## The band gaps of crystals of two elements

The table lists the band gaps of 10 crystals of two elements, calculated with PBE in CP2K. These calculations start from structures relaxed with r2SCAN. The mean atomic mass requires no calculation, as the formula determines it.

```
crystal     structure  mean atomic mass (u)  band gap (eV)
GeO2         P4_12_12                 34.88            3.5
Si3Ge            Cmcm                 39.22            0.6
ZnS       zinc blende                 48.72            2.1
SiGe           P6_3mc                 50.36            0.3
YN          rock salt                 51.46            0.2
Rb2Se    antifluorite                 83.30            1.8
PtSi             Pnma                111.58            0.0
LaAg2            Imma                118.22            0.0
YPt              Pnma                141.99            0.0
NaAu5          P6/mmm                167.97            0.0
```

Crystals with a larger band gap tend to have a lower mean atomic mass. Compared with SiGe, Rb2Se has a larger band gap, 1.8 eV against 0.3 eV, and nevertheless a higher mean atomic mass, 83.30 u against 50.36 u.